# Survey of minimum direct gap and effective hole mass across sheets that contain selenium

The table below lists the minimum direct gap and effective hole mass of 9 sheets that contain selenium, calculated with LDA in GPAW 26.7.0. The crystal structures used in these calculations had previously been relaxed with r2SCAN+D3(BJ).

<table>
<tr><th>crystal</th><th>form</th><th>minimum direct gap (eV)</th><th>hole mass (mₑ)</th></tr>
<tr><td>GaInSe2</td><td>single layer</td><td>1.52</td><td>3.115</td></tr>
<tr><td>Ga2SeS</td><td>3 layers</td><td>1.36</td><td>3.110</td></tr>
<tr><td>GaSe</td><td>2 layers</td><td>1.45</td><td>2.302</td></tr>
<tr><td>MoSe2</td><td>4 layers</td><td>1.30</td><td>0.994</td></tr>
<tr><td>BiSb3Te5Se</td><td>single layer</td><td>0.93</td><td>0.591</td></tr>
<tr><td>Sb6Te4Se4S</td><td>2 layers</td><td>0.46</td><td>0.450</td></tr>
<tr><td>Sn2SeS3</td><td>3 layers</td><td>0.93</td><td>0.444</td></tr>
<tr><td>BiSb5Te7Se2</td><td>single layer</td><td>0.92</td><td>0.383</td></tr>
<tr><td>Ga4TeSeS2</td><td>single layer</td><td>1.28</td><td>0.196</td></tr>
</table>

For most pairs of crystals in the table, the one with the larger minimum direct gap also has the larger effective hole mass. Ga4TeSeS2 and Sb6Te4Se4S go against this tendency. Ga4TeSeS2 has the larger minimum direct gap of the two (1.28 eV against 0.46 eV). Yet its effective hole mass is smaller: 0.196 mₑ against 0.450 mₑ. The effective hole mass ranges from 0.196 mₑ for Ga4TeSeS2 to 3.115 mₑ for GaInSe2.